## Computed densities of states near the Fermi level of crystals of space group P4/nmm

We compute the densities of states near the Fermi level of 14 crystals of space group P4/nmm with r2SCAN+rVV10, using VASP, and collect the results in the table. Before these calculations, we relax the crystal structures with PBEsol. The column for mean atomic mass follows directly from each formula and involves no calculation of the crystal.

```
crystal   mean atomic mass (u)  DOS within 0.2 eV of the Fermi level (states/eV per atom)
CsHfSb                   144.4                                                       0.98
PrSbTe                   130.1                                                       0.24
TiAu                     122.4                                                       0.49
Ag2Sb                    112.5                                                       0.34
CsVSb                    101.9                                                       0.76
NbGeSb                    95.8                                                       0.22
Cu2Sb                     83.0                                                       0.27
LaNi2As2                  81.2                                                       0.40
NaTlO                     81.1                                                       0.30
TiAg                      77.9                                                       0.53
Cu2As                     67.3                                                       0.31
TiCu                      55.7                                                       0.57
CaMnSi                    41.0                                                       0.65
LiFeP                     31.3                                                       0.48
```

Of all entries, CsHfSb has the highest density of states near the Fermi level, at 0.98 states/eV per atom, and NbGeSb has the lowest, at 0.22 states/eV per atom. The density of states near the Fermi level does not follow the mean atomic mass in any clear way here. The series TiCu 0.57 states/eV per atom, TiAg 0.53 states/eV per atom, TiAu 0.49 states/eV per atom shows a steady fall in the density of states near the Fermi level as the element changes down its group.